Each row of the table belongs to one of 9 crystals of space group P3m1 that contain nitrogen and shows its formation energy and volume per atom, as Quantum ESPRESSO calculates them with PBEsol.

```
crystal     formation energy (eV/atom)  volume per atom (Å³)
GaB2AsN2                        -0.123                 10.35
VCr2WN4                         -0.796                  8.61
ZrTi2W3N6                       -1.040                 10.09
Ta2NbVC2N2                      -0.789                 10.42
Al4AsN3                         -0.970                 13.29
HfTi2W3N6                       -1.037                 10.03
AlGaIn2N4                       -0.455                 13.11
HfTiNbN3                        -1.702                 10.41
Al6PN5                          -1.175                 11.76
```

The volume per atom ranges from 8.61 Å³ for VCr2WN4 to 13.29 Å³ for Al4AsN3. Knowing the volume per atom of a crystal in this table tells us little about its formation energy. The results do not tell us whether each of these crystals can be made. Some are known only on paper.